**Band gap and effective hole mass in crystals that contain platinum**

This entry lists 12 crystals that contain platinum together with their band gap and effective hole mass, which I obtained from GLLB-SC calculations in GPAW. Before these calculations I relaxed the structures with PBEsol.

```
crystal,structure,band gap (eV),hole mass (mₑ)
HfPtGe,half-Heusler,1.44,0.31
ZrPtGe,half-Heusler,1.56,0.37
HfPtSi,half-Heusler,1.66,0.42
K2PtI6,P4/mnc,1.30,0.60
TiPtGe,half-Heusler,1.47,0.62
Ti4PdPt3Ge4,P-43m,1.24,0.67
Ti2Pt2SiGe,R3m,1.48,0.67
PdPtI4,Pc,1.20,0.70
Ti4PdPt3Si4,P-43m,1.45,0.76
Ti4PdPt3Sn4,P-43m,0.95,0.78
Li8PtO6,R-3,3.75,3.14
Cs2PtCl6,Fm-3m,3.59,4.51
```

In this set the band gap does not follow the effective hole mass in any clear way. Of all entries, Cs2PtCl6 comes out with the largest effective hole mass (4.51 mₑ), while HfPtGe has the smallest (0.31 mₑ). In the series Ti4PdPt3Si4 0.76 mₑ, Ti4PdPt3Ge4 0.67 mₑ, Ti4PdPt3Sn4 0.78 mₑ, where only one element changes down its group, the effective hole mass does not change in one direction.